Electron affinity, minimum direct gap and ionisation energy of films that contain hydrogen

For 16 films that contain hydrogen, the electron affinity, minimum direct gap and ionisation energy below were calculated with PBEsol in VASP.

```json
[
  {"crystal": "Si3SnH(100)", "crystal structure": "–", "film": "13 Å, H-capped, H at the surface", "electron affinity (eV)": 3.9, "minimum direct gap (eV)": 0.830, "ionisation energy (eV)": 4.64},
  {"crystal": "CuH(10-10)", "crystal structure": "wurtzite", "film": "12.2 Å", "electron affinity (eV)": 4.0, "minimum direct gap (eV)": 0.998, "ionisation energy (eV)": 4.41},
  {"crystal": "BaAlAgH6(110)", "crystal structure": "F-43m", "film": "5.4 Å", "electron affinity (eV)": 2.9, "minimum direct gap (eV)": 1.967, "ionisation energy (eV)": 4.68},
  {"crystal": "Mg3H2I2Cl2(100)", "crystal structure": "–", "film": "7 Å, I at the surface", "electron affinity (eV)": 3.2, "minimum direct gap (eV)": 2.478, "ionisation energy (eV)": 5.66},
  {"crystal": "K2PtH4(100)", "crystal structure": "I4/mmm", "film": "14.2 Å", "electron affinity (eV)": 2.5, "minimum direct gap (eV)": 2.543, "ionisation energy (eV)": 4.97},
  {"crystal": "YbH2(110)", "crystal structure": "Pnma", "film": "7.4 Å", "electron affinity (eV)": 2.0, "minimum direct gap (eV)": 2.708, "ionisation energy (eV)": 4.64},
  {"crystal": "Cd2H2BrClO2(11-20)", "crystal structure": "P3m1", "film": "7.4 Å", "electron affinity (eV)": 4.3, "minimum direct gap (eV)": 2.830, "ionisation energy (eV)": 7.06},
  {"crystal": "KHS(110)", "crystal structure": "Pmc2_1", "film": "4.1 Å", "electron affinity (eV)": 1.3, "minimum direct gap (eV)": 3.001, "ionisation energy (eV)": 4.29},
  {"crystal": "SrH2(001)", "crystal structure": "–", "film": "14 Å, H at the surface", "electron affinity (eV)": 1.3, "minimum direct gap (eV)": 3.004, "ionisation energy (eV)": 4.18},
  {"crystal": "KNaH2(001)", "crystal structure": "–", "film": "11 Å, Na at the surface", "electron affinity (eV)": 1.6, "minimum direct gap (eV)": 3.313, "ionisation energy (eV)": 4.36},
  {"crystal": "KH(001)", "crystal structure": "–", "film": "11 Å, K at the surface", "electron affinity (eV)": 0.7, "minimum direct gap (eV)": 3.419, "ionisation energy (eV)": 3.82},
  {"crystal": "BaHCl(100)", "crystal structure": "–", "film": "9 Å, Ba at the surface", "electron affinity (eV)": 1.3, "minimum direct gap (eV)": 3.513, "ionisation energy (eV)": 4.80},
  {"crystal": "NaH(001)", "crystal structure": "rock salt", "film": "16.8 Å", "electron affinity (eV)": 0.9, "minimum direct gap (eV)": 3.837, "ionisation energy (eV)": 4.15},
  {"crystal": "CaHF(110)", "crystal structure": "half-Heusler", "film": "11.5 Å", "electron affinity (eV)": 0.9, "minimum direct gap (eV)": 4.294, "ionisation energy (eV)": 4.85},
  {"crystal": "AlHO2(010)", "crystal structure": "Pnma", "film": "5.7 Å", "electron affinity (eV)": 2.8, "minimum direct gap (eV)": 4.426, "ionisation energy (eV)": 7.22},
  {"crystal": "CsHF2(100)", "crystal structure": "–", "film": "9 Å, F at the surface", "electron affinity (eV)": 1.1, "minimum direct gap (eV)": 6.356, "ionisation energy (eV)": 7.46}
]
```

Electron affinity and minimum direct gap mostly move in opposite directions here. One exception: AlHO2(010) has a larger electron affinity than KHS(110) (2.8 eV against 1.3 eV), while its minimum direct gap is larger (4.426 eV against 3.001 eV). The minimum direct gap is largest for CsHF2(100) (6.356 eV) and smallest for Si3SnH(100) (0.830 eV).